Density of states near the Fermi level, change in volume per atom and distance to the site's neighbours calculated for point defects in crystals that contain nitrogen

For 13 point defects in crystals that contain nitrogen we calculated the density of states near the Fermi level, change in volume per atom and distance to the site's neighbours with PBE, using VASP. The results are collected in the table below.

\begin{tabular}{lrrrrr}
\hline
crystal & crystal structure & defect & DOS within 0.4 eV of the Fermi level (states/eV per atom) & change in volume (\%) & mean distance to neighbours (Å) \\
\hline
MoN & WC type & 25\% W & 0.56 & 0.512 & 2.1795 \\
Zr2CN & P4/mmm & 16.7\% Hf & 0.26 & -0.702 & 2.3325 \\
Zr2HfTiN4 & Pmm2 & 25\% Bi & 0.40 & 5.372 & 2.4025 \\
Ba3N & P6\_3/mcm & Hf-doped, cell of 24 atoms & 0.97 & -4.293 & 1.9764 \\
HfWN2 & P-6m2 & P-doped, cell of 36 atoms & 0.35 & 4.580 & 2.5146 \\
ZrTiN2 & R-3m & W-doped, cell of 28 atoms & 0.41 & 0.124 & 2.1993 \\
ZrNb5CN5 & P3m1 & 20\% O & 0.30 & 0.667 & 2.3395 \\
Ti5NbN6 & P-3m1 & 16.7\% C & 0.40 & 1.041 & 2.1504 \\
TaN & P6\_3/mmc & 25\% S & 0.33 & 9.662 & 2.5132 \\
NbN & Amm2 & 12.5\% Ta, −1.2\% biaxial strain in the (10-10) plane & 0.12 & -0.030 & 2.2110 \\
Hf2TiN3 & P2/m & C-doped, cell of 24 atoms & 0.34 & 0.662 & 2.1669 \\
VWN2 & P-6m2 & 25\% O & 0.39 & 9.402 & 2.3405 \\
InN & rock salt & Se-doped, cell of 32 atoms & 0.05 & 5.871 & 2.6069 \\
\hline
\end{tabular}

The change in volume per atom and the distance to the site's neighbours broadly increase together across the table. This tendency is not without exceptions. Ti5NbN6 with 16.7% C has a larger change in volume per atom than Zr2CN with 16.7% Hf (1.041 % against -0.702 %), yet its distance to the site's neighbours is smaller (2.1504 Å against 2.3325 Å).